We calculated degree of spin polarisation near the Fermi level, net spin moment per atom and density of states near the Fermi level for 13 crystals of space group P3m1 with WC in FLEUR, and the results are collected in the table below. We did not relax the structures in this step. That had already been done with PBEsol. Unlike the other columns, mean atomic mass follows from the chemical formula alone.

| crystal | degree of spin polarisation (%) | net moment per atom (μB) | mean atomic mass (u) | DOS within 0.2 eV of the Fermi level (states/eV per atom) |
|---|---|---|---|---|
| Fe2CoPd | 65.0 | 1.8 | 69 | 1.1 |
| FeCo8Ni | 49.3 | 1.5 | 59 | 1.0 |
| FeCoNi | 55.4 | 1.5 | 58 | 1.3 |
| FeCoCu | 29.9 | 1.2 | 59 | 1.1 |
| CoAg | 47.3 | 0.8 | 83 | 0.6 |
| Co2NiCu2 | 59.3 | 0.8 | 61 | 0.8 |
| CrFeAsP | 28.3 | 0.6 | 53 | 0.6 |
| CoNiRu | 19.6 | 0.5 | 73 | 1.4 |
| MnWAsP | 1.9 | 0.5 | 86 | 0.6 |
| MnMoAsP | 3.4 | 0.4 | 64 | 0.6 |
| TiNbCrN3 | 8.4 | 0.4 | 39 | 0.4 |
| AlCoRh | 35.6 | 0.3 | 63 | 0.9 |
| TaNbCrN3 | 18.1 | 0.3 | 61 | 0.4 |

Sorting by degree of spin polarisation near the Fermi level mostly sorts by net spin moment per atom as well: crystals with a higher degree of spin polarisation near the Fermi level generally show a larger net spin moment per atom. Compare AlCoRh with MnWAsP: AlCoRh has the higher degree of spin polarisation near the Fermi level, 35.6 % against 1.9 %, and still its net spin moment per atom is smaller, 0.3 μB against 0.5 μB. Crystals that contain iron (5 of them) average 1.3 μB in net spin moment per atom, compared with 0.5 μB for the remainder.